### Formation energy, band gap and mean nearest-neighbour distance in a set of crystals that contain scandium

The table gives calculated formation energy, band gap and mean nearest-neighbour distance for 18 crystals that contain scandium. The calculations were done in VASP at the PBEsol level.

```
crystal          structure  formation energy (eV/atom)  band gap (eV)  mean nearest-neighbour distance (Å)
Sc4ZnPb              P-6m2                       -0.30          0.000                                 2.89
Sc5Al2Sb7             C2/m                       -0.61          0.000                                 2.86
ScPt2          cubic Laves                       -0.95          0.000                                 2.78
Sc2GeTe               R-3m                       -1.07          0.000                                 2.77
Y3ScP4               Pm-3m                       -1.61          0.000                                 2.76
KScTeS                Pmm2                       -1.24          1.093                                 2.69
YScAl2P4              R-3m                       -0.91          0.000                                 2.57
YScN2                 R-3m                       -1.94          0.000                                 2.31
ScCrInC              P-6m2                       -0.29          0.000                                 2.31
Y2ScIn3N6               C2                       -0.88          1.374                                 2.30
ScN              NiAs type                       -1.74          0.000                                 2.26
YScO3                  R3c                       -3.65          4.548                                 2.09
La2Y2Sc3AlO12          P-4                       -3.50          3.232                                 2.06
ScMn2BiO6               R3                       -2.05          0.000                                 2.02
ScGa2InO6             P3m1                       -2.19          1.951                                 2.01
ScTaO4              Cmc2_1                       -3.16          3.389                                 1.96
ScAl2N3             Cmc2_1                       -1.58          2.823                                 1.92
ScH3C3O6               R3m                       -1.40          3.430                                 1.27
```

When we compare the mean nearest-neighbour distance with the band gap, we see that a larger mean nearest-neighbour distance usually comes with a smaller band gap. KScTeS and ScMn2BiO6 depart from this pattern. The mean nearest-neighbour distance is larger for KScTeS (2.69 Å) than for ScMn2BiO6 (2.02 Å), yet the band gap of KScTeS, at 1.093 eV, is larger than the 0.000 eV found for ScMn2BiO6. ScMn2BiO6 (2.02 Å) and ScGa2InO6 (2.01 Å) hardly differ in mean nearest-neighbour distance. Their band gaps, however, are 0.000 eV and 1.951 eV.